# Table of shear modulus, mean nearest-neighbour distance and net spin moment per atom for crystals of space group F-43m

We consider 6 crystals of space group F-43m. Their shear modulus, mean nearest-neighbour distance and net spin moment per atom were computed in GPAW at the PBEsol level and are listed below.

| crystal | shear modulus (GPa) | mean nearest-neighbour distance (Å) | net moment per atom (μB) |
|---|---|---|---|
| Fe2CoGe | 87 | 2.45 | 1.25 |
| AlCoNiRu | 73 | 2.49 | 0.48 |
| LiTiFePt | 54 | 2.56 | 0.16 |
| CsRbMnF6 | 7 | 2.11 | 0.33 |
| CsRbMnH6 | 6 | 1.97 | 0.33 |
| CsKMnH6 | 6 | 1.96 | 0.33 |

The mean nearest-neighbour distance and the shear modulus tend to rise together. Where the mean nearest-neighbour distance is larger, the shear modulus is mostly higher too. LiTiFePt is an exception. Its mean nearest-neighbour distance is larger than that of Fe2CoGe (2.56 Å against 2.45 Å). Yet its shear modulus, 54 GPa, is lower than that of Fe2CoGe, 87 GPa. Consider the 3 crystals that contain caesium. Their mean shear modulus is 6 GPa. The remaining crystals average 71 GPa.